Calculated volume per atom and density of crystals of space group P2/m that contain boron

Using VASP with PBEsol, we calculated the volume per atom and density of 11 crystals of space group P2/m that contain boron. The results are tabulated here. Unlike the other columns, the mean atomic mass comes from the formula alone.

| crystal | volume per atom (Å³) | density (g/cm³) | mean atomic mass (u) |
|---|---|---|---|
| Hf4BNO2 | 12.0 | 13.346 | 96.35 |
| TiTa2NbB4 | 11.7 | 9.644 | 68.24 |
| MnWB8 | 7.8 | 6.881 | 32.53 |
| Y6ScBN8 | 13.0 | 5.589 | 43.83 |
| MnMoB8 | 7.8 | 5.067 | 23.74 |
| CrCoB8 | 7.1 | 4.589 | 19.74 |
| CrNiB8 | 7.2 | 4.527 | 19.72 |
| MnCrB8 | 7.2 | 4.482 | 19.34 |
| Sc2InBN4 | 12.7 | 4.454 | 33.95 |
| YInB2N4 | 13.1 | 4.450 | 35.17 |
| Li3CuB4C4 | 7.7 | 3.147 | 14.64 |

Among all entries, YInB2N4 has the largest volume per atom at 13.1 Å³, while CrCoB8 has the smallest at 7.1 Å³. Where the mean atomic mass is higher, the volume per atom is usually larger too. An exception is Hf4BNO2, whose mean atomic mass of 96.35 u exceeds that of YInB2N4 (35.17 u), yet whose volume per atom (12.0 Å³) is smaller than that of YInB2N4 (13.1 Å³). The 4 crystals that contain nitrogen have a mean volume per atom of 12.7 Å³, the others 8.1 Å³.